### Crystals that contain carbon: mean nearest-neighbour distance, maximum zone-centre phonon frequency without LO shift and formation energy

Below are 12 crystals that contain carbon. For each one the table gives the mean nearest-neighbour distance, maximum zone-centre phonon frequency without LO shift and formation energy, as calculated with MACE-MPA-0+D3(BJ) in MACE.

```
crystal          mean nearest-neighbour distance (Å)  max. phonon at Γ, no LO shift (cm⁻¹)  formation energy (eV/atom)
NbGaC2 (P6_3mc)                                2.034                                   486                        0.41
GePbCO (P3m1)                                  2.042                                   502                       −0.19
Pb2CO2 (I-4m2)                                 2.189                                   512                        0.12
YAlCO (P6_3mc)                                 1.998                                   677                       −1.77
ZnSe3C (R-3c)                                  2.022                                   680                        0.22
Al2CS (P3m1)                                   2.018                                   726                       −0.58
YAl2CNO (R-3m)                                 1.984                                   737                       −1.66
HfSiC2 (P3m1)                                  1.980                                   740                       −0.08
Ti2CO6 (C2)                                    1.578                                   947                       −2.44
Ge2CO6 (C222)                                  1.552                                  1081                       −1.42
TiSi2CO8 (P3)                                  1.539                                  1167                       −2.50
SiCO4 (F-43m)                                  1.409                                  1309                       −1.84
```

The table spans formation energy values from −2.50 eV/atom for TiSi2CO8 up to 0.41 eV/atom for NbGaC2. A larger mean nearest-neighbour distance mostly comes with a higher formation energy in this table, though not in every case. Exceptions exist. Take GePbCO: its mean nearest-neighbour distance, 2.042 Å, is larger than that of ZnSe3C, 2.022 Å. Yet its formation energy, −0.19 eV/atom, is lower than that of ZnSe3C, 0.22 eV/atom. Pb2CO2 also breaks the pattern relative to NbGaC2. With 2.189 Å, its mean nearest-neighbour distance is larger than the 2.034 Å of NbGaC2, while its formation energy is lower, at 0.12 eV/atom compared with 0.41 eV/atom. The mean nearest-neighbour distance of YAl2CNO is 1.984 Å, almost the same as the 1.980 Å of HfSiC2. Their formation energy values are clearly apart, though, at −1.66 eV/atom and −0.08 eV/atom. A mean formation energy of −1.46 eV/atom applies to the 8 crystals that contain oxygen, against −0.01 eV/atom for all other entries.